# Table of band gap, mean nearest-neighbour distance, density and formation energy for crystals of space group P-4m2 that contain oxygen

This table gives the band gap, mean nearest-neighbour distance, density and formation energy of 12 crystals of space group P-4m2 that contain oxygen. All values were calculated with r2SCAN using VASP 6.6.1.

| crystal | band gap (eV) | mean nearest-neighbour distance (Å) | density (g/cm³) | formation energy (eV/atom) |
|---|---|---|---|---|
| MgZn3O4 | 1.7 | 1.970 | 5.0 | -1.9669 |
| HfVMo2O8 | 0.0 | 1.972 | 6.4 | -2.5736 |
| MgHg3O4 | 0.0 | 2.160 | 8.9 | -0.8828 |
| Ba3Ca3InBiO2 | 0.0 | 2.744 | 5.2 | -1.5922 |
| Ba3Sr3GaBiO2 | 0.0 | 2.823 | 5.5 | -1.5579 |
| Cs2K3NaTeO2 | 0.4 | 2.717 | 2.9 | -1.1427 |
| YNbO4 | 2.1 | 2.093 | 5.9 | -3.2722 |
| ScTaO4 | 3.0 | 2.017 | 7.6 | -3.3611 |
| Hf3WO8 | 0.0 | 2.056 | 11.0 | -3.2691 |
| Cs2K3LiTeO2 | 0.9 | 2.583 | 3.1 | -1.2695 |
| HfTiO4 | 2.8 | 1.976 | 7.7 | -3.5040 |
| MgCd3O4 | 0.6 | 2.123 | 5.8 | -1.5895 |

The lowest formation energy in this set is that of HfTiO4 (-3.5040 eV/atom), and the highest is that of MgHg3O4 (-0.8828 eV/atom). There is a general tendency for the formation energy to be higher when the mean nearest-neighbour distance is larger. For Ba3Ca3InBiO2 and MgHg3O4, the trend is reversed: Ba3Ca3InBiO2 has the larger mean nearest-neighbour distance of the two (2.744 Å and 2.160 Å), but the formation energy of Ba3Ca3InBiO2 (-1.5922 eV/atom) is lower than that of MgHg3O4 (-0.8828 eV/atom). Although their mean nearest-neighbour distances are almost equal, at 2.093 Å for YNbO4 and 2.123 Å for MgCd3O4, the formation energy differs clearly: -3.2722 eV/atom against -1.5895 eV/atom. Replacing one element by the elements below it in the same group raises the formation energy at every step, as the series MgZn3O4 -1.9669 eV/atom, MgCd3O4 -1.5895 eV/atom, MgHg3O4 -0.8828 eV/atom shows.